### Calculated distance to the site's neighbours and change in volume per atom for point defects in crystals that contain boron

We ran PET-OMat-S calculations in UPET 0.3.1 on 6 point defects in crystals that contain boron, and what you see in the table are the resulting distance to the site's neighbours and change in volume per atom.

```
crystal  crystal structure                      defect  mean distance to neighbours (Å)  change in volume (%)
BaBBiS4                P-1  In-doped, cell of 42 atoms                             2.47                   2.7
ThOs2B2               Fddd                    12.5% Ir                             2.16                   0.0
ThB6                 Pm-3m  Zr-doped, cell of 28 atoms                             3.07                  −0.1
InBN2                P-4m2  Cd-doped, cell of 32 atoms                             2.20                  −0.2
RuB2                  Pmmn   C-doped, cell of 24 atoms                             1.76                  −0.5
B6PN5                 P31m                       25% C                             1.62                  −2.7
```

A crystal with a larger change in volume per atom here usually also has a larger distance to the site's neighbours, though it isn't a strict rule. Against the trend, In-doped BaBBiS4 has a larger change in volume per atom than Zr-doped ThB6, 2.7 % against −0.1 %, and a distance to the site's neighbours that is smaller, 2.47 Å against 3.07 Å. For change in volume per atom, the two ends are In-doped BaBBiS4 at 2.7 % and B6PN5 with 25% C at −2.7 %.